## Comparing crystals of space group Pmm2 by density and mean nearest-neighbour distance

For 7 crystals of space group Pmm2 we calculated the density and mean nearest-neighbour distance with PBE in Quantum ESPRESSO 7.5, and the results are in the table below. Keep in mind that the mean atomic mass is worked out from the formula alone.

\begin{tabular}{lrrr}
\hline
crystal & density (g/cm³) & mean nearest-neighbour distance (Å) & mean atomic mass (u) \\
\hline
Hg8Te6SeS & 7.390 & 2.7683 & 155 \\
ZrHClO & 4.161 & 1.7048 & 36 \\
ZrHf2VO8 & 7.946 & 2.0267 & 52 \\
YScAlInN4 & 5.630 & 2.2028 & 41 \\
Co2Ni6Pd3Pt & 10.864 & 2.5463 & 82 \\
SiGe2Pb & 5.806 & 2.5510 & 95 \\
RbYSeO & 3.630 & 2.4995 & 67 \\
\hline
\end{tabular}

- The mean nearest-neighbour distance ranges from 1.7048 Å for ZrHClO up to 2.7683 Å for Hg8Te6SeS.
- On the whole, the mean atomic mass and the mean nearest-neighbour distance go up together: a higher mean atomic mass tends to come with a larger mean nearest-neighbour distance.
- ZrHf2VO8 and YScAlInN4 do not follow this. The mean atomic mass of ZrHf2VO8 is higher (52 u versus 41 u), but its mean nearest-neighbour distance of 2.0267 Å is smaller than the 2.2028 Å of YScAlInN4.

With PBE, expect volumes a little above the measured ones and densities a little below. Keep in mind that these calculations say nothing about whether every crystal here can be made. Some are known only on paper.